## Crystals of space group R3m: formation energy and mean nearest-neighbour distance

This table gives calculated formation energy and mean nearest-neighbour distance for 11 crystals of space group R3m. The method is rev-vdW-DF2, and the calculations were done in VASP 6.6.1. The mean atomic mass comes from the formula alone, not from the calculations.

```json
[
  {"crystal": "NiPt3Se4", "formation energy (eV/atom)": -0.24, "mean nearest-neighbour distance (Å)": 2.4259, "mean atomic mass (u)": 120.0},
  {"crystal": "ZrSi3Ge2C2", "formation energy (eV/atom)": 0.11, "mean nearest-neighbour distance (Å)": 2.1627, "mean atomic mass (u)": 43.1},
  {"crystal": "NbSe2", "formation energy (eV/atom)": -0.87, "mean nearest-neighbour distance (Å)": 2.6068, "mean atomic mass (u)": 83.6},
  {"crystal": "GeSnSb2Te5", "formation energy (eV/atom)": -0.14, "mean nearest-neighbour distance (Å)": 2.9937, "mean atomic mass (u)": 119.2},
  {"crystal": "GePbBiAs", "formation energy (eV/atom)": 0.06, "mean nearest-neighbour distance (Å)": 2.6777, "mean atomic mass (u)": 140.9},
  {"crystal": "GePbP2", "formation energy (eV/atom)": 0.14, "mean nearest-neighbour distance (Å)": 2.4252, "mean atomic mass (u)": 85.4},
  {"crystal": "Sc2GeSnTe5", "formation energy (eV/atom)": -0.73, "mean nearest-neighbour distance (Å)": 2.8830, "mean atomic mass (u)": 102.1},
  {"crystal": "NiBrF", "formation energy (eV/atom)": -1.02, "mean nearest-neighbour distance (Å)": 2.2613, "mean atomic mass (u)": 52.5},
  {"crystal": "Sc2Ge3Te4Se2", "formation energy (eV/atom)": -0.62, "mean nearest-neighbour distance (Å)": 2.7715, "mean atomic mass (u)": 88.7},
  {"crystal": "HfSiSnC", "formation energy (eV/atom)": 0.25, "mean nearest-neighbour distance (Å)": 2.2721, "mean atomic mass (u)": 84.3},
  {"crystal": "Sc2Ge2Te5", "formation energy (eV/atom)": -0.70, "mean nearest-neighbour distance (Å)": 2.8425, "mean atomic mass (u)": 97.0}
]
```

GeSnSb2Te5 has the largest mean nearest-neighbour distance in the table, 2.9937 Å. The smallest mean nearest-neighbour distance belongs to ZrSi3Ge2C2, at 2.1627 Å. Where the mean atomic mass is higher, the mean nearest-neighbour distance is mostly larger too. Not every crystal fits. NiPt3Se4 has the higher mean atomic mass (120.0 u, against 88.7 u for Sc2Ge3Te4Se2) but the smaller mean nearest-neighbour distance (2.4259 Å, against 2.7715 Å). The tendency also fails for GePbBiAs and Sc2GeSnTe5. With 140.9 u against 102.1 u, GePbBiAs has the higher mean atomic mass, but its mean nearest-neighbour distance is smaller: 2.6777 Å compared with 2.8830 Å for Sc2GeSnTe5. The mean atomic mass alone does not settle the mean nearest-neighbour distance. NiPt3Se4 and GeSnSb2Te5 are close in mean atomic mass (120.0 u, 119.2 u) yet differ clearly in mean nearest-neighbour distance (2.4259 Å, 2.9937 Å).